**The volume per atom and minimum optical phonon frequency of crystals that contain tellurium, calculated**

Listed below are 7 crystals that contain tellurium with their volume per atom and minimum optical phonon frequency. All values were calculated with PBE+D3(BJ), using VASP.

| crystal | structure | volume per atom (Å³) | min. optical phonon at Γ (cm⁻¹) |
|---|---|---|---|
| AgInTe2 | P-4m2 | 33.4 | 25.6 |
| Bi2Te2Se | R-3m | 31.7 | 41.4 |
| Bi2Te2Se | R3m | 31.6 | 42.9 |
| BiSb3Te2Se4 | Pm | 28.5 | 37.5 |
| Zn3Te2Se | P3m1 | 26.3 | 36.1 |
| Mo2TeSe2S | P3m1 | 20.1 | 31.5 |
| WMoTeS3 | P3m1 | 18.9 | 34.0 |

AgInTe2 has the largest volume per atom in the table, at 33.4 Å³, and WMoTeS3 the smallest, at 18.9 Å³. There is no clear relation between the minimum optical phonon frequency and the volume per atom in this table. Mean volume per atom: 30.6 Å³ for the 3 crystals that contain bismuth, 24.7 Å³ for the rest.